### Crystals that contain nitrogen: density, formation energy and volume per atom

Calculations with PBE in VASP gave the density, formation energy and volume per atom of the 10 crystals that contain nitrogen listed here. Unlike the other columns, the mean atomic mass was derived from the formula rather than calculated.

```
crystal       structure  density (g/cm³)  formation energy (eV/atom)  mean atomic mass (u)  volume per atom (Å³)
Zr2HfN3            Pmmn              9.3                     -1.7622                 67.16                 11.98
Zr3Hf2N5           R-3m              9.7                     -1.7616                 70.07                 11.95
Sc2AlBN4            R3m              4.1                     -0.8225                 22.97                  9.26
Al2Ga4SbN5         P3m1              5.1                     -0.6208                 43.72                 14.18
AlGa7N8           F-43m              5.6                     -0.5760                 39.19                 11.62
Al2In2BN5           R3m              5.1                     -0.3721                 36.44                 11.80
AlGaIn2As2N2         Pm              5.4                     -0.1618                 63.03                 19.24
SrHgN          P4_2/mmc              7.4                     -0.0642                100.74                 22.56
GaIn2N3              Cm              6.5                     -0.0511                 56.90                 14.55
GaIn3As2N2          R3m              5.9                      0.1100                 74.01                 21.01
```

Of the crystals listed, Zr3Hf2N5 had the highest density, 9.7 g/cm³, and Sc2AlBN4 had the lowest density, 4.1 g/cm³. The table showed a tendency for crystals of higher mean atomic mass to have a higher density.

An exception was SrHgN: its mean atomic mass of 100.74 u was higher than the 70.07 u of Zr3Hf2N5, yet its density, 7.4 g/cm³, was lower than that of Zr3Hf2N5, 9.7 g/cm³. SrHgN was the less dense of the two even though its atoms were heavier than those of Zr3Hf2N5. The reason was that they took up more room, with a volume per atom of 22.56 Å³ against 11.95 Å³. The 5 crystals that contain aluminium had a mean density of 5.1 g/cm³, the others a mean of 7.8 g/cm³.